## Calculated mean nearest-neighbour distances of crystals that contain oxygen

This table holds mean nearest-neighbour distances for 14 crystals that contain oxygen. The calculations used PET-MAD-S 1.6+D3(BJ) as implemented in UPET 0.3.1. Unlike the other columns, the mean atomic mass follows directly from the formula.

| crystal | mean nearest-neighbour distance (Å) | mean atomic mass (u) |
|---|---|---|
| Ba2TaBiO6 (Fm-3m) | 2.22 | 76.1 |
| CdSnO3 (R32) | 2.10 | 55.8 |
| AgSbO3 (Fd-3m) | 2.09 | 55.5 |
| La2CdNiO6 (R-3) | 2.02 | 54.5 |
| ZnCdSn2O6 (R3) | 2.06 | 51.1 |
| Sr2HfTiO6 (P4/mmm) | 2.14 | 49.8 |
| Sr2TiSnO6 (I4/m) | 2.09 | 43.8 |
| AgPO3 (Fd-3m) | 1.85 | 37.4 |
| Zr2TiO6 (P-3m1) | 2.11 | 36.3 |
| CaNb2O6 (Pbcn) | 1.91 | 35.8 |
| SrZrAl2O6 (P4/mmm) | 1.98 | 32.9 |
| CrO3 (Ama2) | 1.61 | 25.0 |
| Al2SiO5 (P-1) | 1.71 | 20.3 |
| Si2N2O (Cmc2_1) | 1.66 | 20.0 |

In most cases, the crystal with the larger mean nearest-neighbour distance also has the higher mean atomic mass. Not all crystals follow this. Zr2TiO6 has a larger mean nearest-neighbour distance than La2CdNiO6, 2.11 Å against 2.02 Å. Its mean atomic mass, 36.3 u, is still lower than the 54.5 u of La2CdNiO6. Ba2TaBiO6 has the largest mean nearest-neighbour distance, at 2.22 Å. CrO3 has the smallest mean nearest-neighbour distance, at 1.61 Å.